For 11 crystals that contain titanium, the densities of states near the Fermi level were calculated with PBE, using CP2K 2026.2, and the results are collected in the following table. The geometries were not optimised in this step, having previously been relaxed with PBEsol. The column of mean atomic mass is obtained from the formula of each crystal rather than from the calculations. Calculations of this kind do not establish whether all of these crystals can be made, and some of them exist only on paper.

\begin{tabular}{lrrr}
\hline
crystal & structure & DOS within 0.2 eV of the Fermi level (states/eV per atom) & mean atomic mass (u) \\
\hline
TiTaSi2Ge2 & C2 & 0.28 & 72 \\
Ba2HfTiSe6 & P-3m1 & 0.28 & 97 \\
ZrTiSi4 & F222 & 0.35 & 42 \\
HfTi2Cr2N5 & R3m & 0.89 & 45 \\
TiTa2C3 & P-3m1 & 0.32 & 74 \\
TiNbO4 & Cmmm & 0.56 & 34 \\
Ba2TiNbO6 & P4/mmm & 0.20 & 51 \\
TiSi2SnC2 & Imm2 & 0.46 & 41 \\
TiNbGe4 & F222 & 0.33 & 72 \\
ZrHfTiN3 & I4mm & 0.35 & 60 \\
HfTiSi3Ge & C2 & 0.35 & 64 \\
\hline
\end{tabular}

In general, the mean atomic mass decreases as the density of states near the Fermi level increases, although the correspondence is not strict. TiNbGe4 departs from this tendency. Its density of states near the Fermi level is higher than that of Ba2TiNbO6 (0.33 states/eV per atom against 0.20 states/eV per atom), yet its mean atomic mass is higher (72 u against 51 u). Another such case is that of HfTi2Cr2N5 and TiSi2SnC2. The density of states near the Fermi level of HfTi2Cr2N5, 0.89 states/eV per atom, is higher than that of TiSi2SnC2, 0.46 states/eV per atom, whereas the mean atomic mass of HfTi2Cr2N5 (45 u) is higher than that of TiSi2SnC2 (41 u). Within this set, the highest density of states near the Fermi level belongs to HfTi2Cr2N5 (0.89 states/eV per atom), while the lowest density of states near the Fermi level is found for Ba2TiNbO6 (0.20 states/eV per atom).